# Table of minimum direct gap and effective electron mass for crystals that contain lutetium

This section collects minimum direct gap and effective electron mass for 9 crystals that contain lutetium. All values are my own LAK results from VASP. All structures used here had first been relaxed with PBE.

| crystal | structure | minimum direct gap (eV) | electron mass (mₑ) |
|---|---|---|---|
| LuAlGa2O6 | Cm | 3.557 | 0.338 |
| LaLuAl2O6 | R3 | 5.943 | 4.648 |
| Lu2CdS4 | spinel | 2.053 | 0.283 |
| Lu2ZnS4 | spinel | 1.588 | 0.279 |
| LuAlO3 | R3c | 6.104 | 0.414 |
| LaLu2AlO6 | P3m1 | 3.804 | 0.523 |
| LaLu2ScO6 | P3m1 | 4.384 | 1.348 |
| LuScTa2O8 | I-4 | 4.769 | 2.671 |
| LaLu2YO6 | R32 | 4.776 | 0.608 |

LaLuAl2O6 has the largest effective electron mass in the table, at 4.648 mₑ, and Lu2ZnS4 the smallest, at 0.279 mₑ. On the whole, the minimum direct gap rises with the effective electron mass, though not for every pair. LaLu2ScO6 goes against this. Its effective electron mass is larger than that of LuAlO3 (1.348 mₑ against 0.414 mₑ), yet its minimum direct gap is smaller (4.384 eV against 6.104 eV).

These results say nothing about whether each crystal can actually be made. Some of them exist only on paper.